## Calculated density, lattice parameter a and minimum direct gap of crystals of space group P-4m2 that contain phosphorus

The table lists the density, lattice parameter a and minimum direct gap of 7 crystals of space group P-4m2 that contain phosphorus, calculated with LAK in VASP 6.6.1. The mean atomic mass is simply worked out from the formula, not obtained from the calculations.

```
crystal  mean atomic mass (u)  density (g/cm³)  a (Å)  minimum direct gap (eV)
Al2AsP                     40            3.003   3.97                    2.226
ZnSiP2                     39            3.322   3.75                    1.274
AlInP2                     51            3.599   4.04                    2.569
GaBP2                      36            3.674   3.52                    1.346
InBP2                      47            4.238   3.62                    1.009
Ga2AsP                     61            4.550   3.98                    1.711
In2AsP                     84            4.934   4.31                    0.761
```

The lattice parameter a ranges from 3.52 Å for GaBP2 to 4.31 Å for In2AsP. On the whole, the lattice parameter a and the mean atomic mass rise together: where the lattice parameter a is larger, the mean atomic mass is mostly higher too. An exception can be seen in Al2AsP and InBP2. With a lattice parameter a of 3.97 Å against 3.62 Å, Al2AsP has the larger lattice parameter a, and still its mean atomic mass is lower: 40 u against 47 u for InBP2. Among the crystals, 3 contain arsenic. Their mean lattice parameter a is 4.09 Å, while the other crystals have a mean of 3.73 Å.